Listed below are the work function, mean nearest-neighbour distance and surface energy of 14 films that contain gold, as calculated in the unnamed plane-wave code with r2SCAN.

```
crystal	crystal structure	film	work function (eV)	mean nearest-neighbour distance (Å)	surface energy (J/m²)
AuPtSn8(010)	C222	5.9 Å	4.1	2.768	0.34
ZnGaAu(10-10)	P-62m	12.5 Å	4.7	2.639	0.90
InAuSn(001)	C2/m	11.6 Å	4.2	2.809	0.42
Zr4AgAu(110)	P4/mmm	9.2 Å	3.8	2.914	1.83
CuAuPdSn2(11-20)	P3m1	8.9 Å	4.6	2.647	0.73
CuAuSn2(11-20)	P312	3.7 Å	4.5	2.635	0.60
V8Au(101)	I4/mmm	11.6 Å	3.7	2.460	2.68
AuSnAs(100)	C2	13.3 Å	5.0	2.551	0.50
Zn2AuPd(110)	Heusler	8.8 Å	4.8	2.617	1.09
InAu3Sb2(110)	I4/mmm	8.4 Å	4.4	2.768	0.41
Zr2Au(100)	I4/mmm	8.3 Å	3.4	2.924	1.91
TiAu4(100)	I4/m	12.9 Å	5.0	2.771	1.65
AgAu2Pt3(100)	C2	4.6 Å	5.4	2.739	1.20
CuAu3(311)	Cu3Au type	7.2 Å	4.9	2.638	1.15
```

No clear connection between the surface energy and the work function can be discerned in these data. Among the 5 crystals that contain tin, the surface energy averages 0.52 J/m², whereas the remaining crystals average 1.42 J/m².